## Effective electron mass, minimum direct gap, effective hole mass and mean nearest-neighbour distance of crystals of space group C2/m

For 11 crystals of space group C2/m, the table gives effective electron mass, minimum direct gap, effective hole mass and mean nearest-neighbour distance. The values come from PBE calculations run in the unnamed code.

| crystal | electron mass (mₑ) | minimum direct gap (eV) | hole mass (mₑ) | mean nearest-neighbour distance (Å) |
|---|---|---|---|---|
| KZr2BiO6 | 1.33 | 3.2 | 0.72 | 2.1098 |
| ZrTiZn2O6 | 1.24 | 2.5 | 0.89 | 1.9572 |
| Pb2SO5 | 0.59 | 3.2 | 1.98 | 1.8105 |
| KLaHf2O6 | 0.56 | 3.8 | 2.17 | 2.1090 |
| SiPb2N2Cl2 | 0.56 | 2.6 | 1.33 | 2.2062 |
| NaBiO2 | 0.51 | 1.6 | 4.70 | 2.1968 |
| Sc3Ga2N5 | 0.49 | 1.5 | 0.46 | 2.1322 |
| CdSn2O3 | 0.42 | 1.7 | 1.84 | 2.1944 |
| Zn6GeO7 | 0.33 | 1.6 | 1.11 | 2.1350 |
| AlGa2N3 | 0.23 | 0.7 | 0.67 | 2.0820 |
| AlIn2N3 | 0.13 | 1.0 | 0.47 | 2.1581 |

Crystals with a larger minimum direct gap mostly have a larger effective electron mass as well. Compare KLaHf2O6 with ZrTiZn2O6. KLaHf2O6 has the larger minimum direct gap, 3.8 eV against 2.5 eV, and still its effective electron mass of 0.56 mₑ is smaller than the 1.24 mₑ of ZrTiZn2O6. For the 4 entries that contain nitrogen, the mean minimum direct gap comes to 1.4 eV, while the rest come to 2.5 eV.